We calculated the minimum direct gaps of 10 crystals of three elements with LDA. The calculations used CP2K 2026.2. The table gives the results. Structural relaxation was done separately, with rev-vdW-DF2. The mean atomic mass comes from the chemical formula, not from the calculations.

| crystal | minimum direct gap (eV) | mean atomic mass (u) |
|---|---|---|
| AlBN2 (Cmm2) | 2.5 | 16.5 |
| V2PbO6 (C2/m) | 2.0 | 45.0 |
| InBN2 (Pmm2) | 0.3 | 38.4 |
| MoTeSe (Pm) | 0.8 | 100.8 |
| MgCdS2 (P-6m2) | 1.0 | 50.2 |
| AlB2As3 (Cmcm) | 0.6 | 45.6 |
| CdPbO2 (P4mm) | 1.5 | 87.9 |
| ScBN2 (Pmm2) | 0.7 | 20.9 |
| InBN2 (Pmmn) | 0.6 | 38.4 |
| ScB2N3 (Amm2) | 0.5 | 18.1 |

Here, knowing the mean atomic mass says little about the minimum direct gap. AlBN2 has the largest minimum direct gap, 2.5 eV. InBN2 (Pmm2) has the smallest minimum direct gap, 0.3 eV.